Table of bulk modulus, formation energy, density and Young's modulus for crystals of space group I4/mmm

For 16 crystals of space group I4/mmm, the table gives the bulk modulus, formation energy, density and Young's modulus as calculated with MACE-MPA-0 in MACE.

| crystal | bulk modulus (GPa) | formation energy (eV/atom) | density (g/cm³) | Young's modulus (GPa) |
|---|---|---|---|---|
| HfTiTa2O8 | 260 | -2.98 | 9.546 | 202.79 |
| ZrTiNb2O8 | 254 | -2.81 | 5.919 | 189.50 |
| BaSrTaInO6 | 142 | -2.76 | 7.029 | 188.60 |
| Ba2CaGe4PbO12 | 158 | -2.04 | 6.932 | 236.15 |
| Mg2ZnCdO4 | 144 | -1.97 | 5.511 | 179.11 |
| Ba2Ti2S5O | 77 | -1.89 | 4.320 | 108.76 |
| Na12I2BrClO4 | 31 | -1.45 | 2.819 | 56.37 |
| CsTi2P2 | 32 | -0.80 | 3.716 | 43.99 |
| TaPt2 | 261 | -0.76 | 19.177 | 199.17 |
| ZrTa7C8 | 368 | -0.69 | 13.276 | 548.83 |
| ZrMn4Al8 | 104 | -0.38 | 4.640 | 177.98 |
| CrSi2 | 208 | -0.32 | 5.054 | 352.34 |
| Nb2Se5 | 33 | -0.28 | 3.396 | 22.84 |
| Fe12Pt2SiGe | 162 | -0.11 | 9.720 | 145.39 |
| Mn2CoNi12Pt | 197 | -0.06 | 9.614 | 243.47 |
| AgTe2Se | 50 | -0.05 | 6.949 | 52.29 |

ZrTa7C8 has the highest Young's modulus in the table (548.83 GPa), and Nb2Se5 has the lowest Young's modulus (22.84 GPa). In general, the bulk modulus is higher for crystals whose Young's modulus is higher. Against this tendency, BaSrTaInO6 has a higher Young's modulus than Fe12Pt2SiGe (188.60 GPa and 145.39 GPa) and still a lower bulk modulus (142 GPa and 162 GPa).